**Density of states near the Fermi level and mean nearest-neighbour distance for a set of crystals of space group P4/nmm**

The table below lists the density of states near the Fermi level and mean nearest-neighbour distance of 10 crystals of space group P4/nmm, calculated with PBEsol in SIESTA 5.4.2.

| crystal | DOS within 0.2 eV of the Fermi level (states/eV per atom) | mean nearest-neighbour distance (Å) |
|---|---|---|
| LaPdSb2 | 0.7 | 2.972 |
| LaCoPS | 0.6 | 2.538 |
| SrMgSi | 0.1 | 2.964 |
| Nb2Pd | 0.8 | 2.735 |
| NbSiC | 0.5 | 1.970 |
| ScHfAl | 0.9 | 2.921 |
| LiFeP | 0.5 | 2.334 |
| NaAlSi | 0.1 | 2.748 |
| Ti2Pd | 1.4 | 2.657 |
| LaMnPS | 0.5 | 2.567 |

No clear relation between the mean nearest-neighbour distance and the density of states near the Fermi level is apparent in this table. The mean nearest-neighbour distance ranges from 1.970 Å for NbSiC to 2.972 Å for LaPdSb2. Nb2Pd and NaAlSi have nearly the same mean nearest-neighbour distance (2.735 Å and 2.748 Å) but clearly different values of the density of states near the Fermi level (0.8 states/eV per atom and 0.1 states/eV per atom).